# Crystals that contain zinc: calculated Poisson's ratio and bulk modulus

For 9 crystals that contain zinc, we calculated the Poisson's ratio and bulk modulus with Stillinger-Weber, using LAMMPS. The results are given below.

```
crystal	structure	Poisson's ratio	bulk modulus (GPa)
Zn7Hg2Te6S3	Cm	0.3334	69.10
Zn2Cd3HgTe6	P1	0.3168	45.90
ZnHg3Se2S2	P3m1	0.3361	65.09
ZnCd4Te3Se2	Imm2	0.2929	48.26
ZnCdHgTe3	Cc	0.3268	45.53
Zn2Cd2HgTe5	Cm	0.3203	47.54
ZnHg2Te3	I2_12_12_1	0.3986	52.94
ZnHgSe2	P6_3mc	0.3306	58.91
ZnHgS2	R3m	0.3532	86.79
```

Crystals with a higher bulk modulus tend to have a higher Poisson's ratio as well. Zn7Hg2Te6S3 departs from this trend. Its bulk modulus is higher than that of ZnHg2Te3 (69.10 GPa against 52.94 GPa), yet its Poisson's ratio is lower (0.3334 against 0.3986). ZnCd4Te3Se2 and ZnCdHgTe3 likewise do not follow the tendency. The bulk modulus is higher for ZnCd4Te3Se2 (48.26 GPa) than for ZnCdHgTe3 (45.53 GPa), whereas the Poisson's ratio is lower for ZnCd4Te3Se2 (0.2929) than for ZnCdHgTe3 (0.3268). Of the crystals in the table, ZnHg2Te3 has the highest Poisson's ratio (0.3986) and ZnCd4Te3Se2 the lowest Poisson's ratio (0.2929). Crystals that contain cadmium, 4 in number, have a mean Poisson's ratio of 0.3142, whereas the others have one of 0.3504.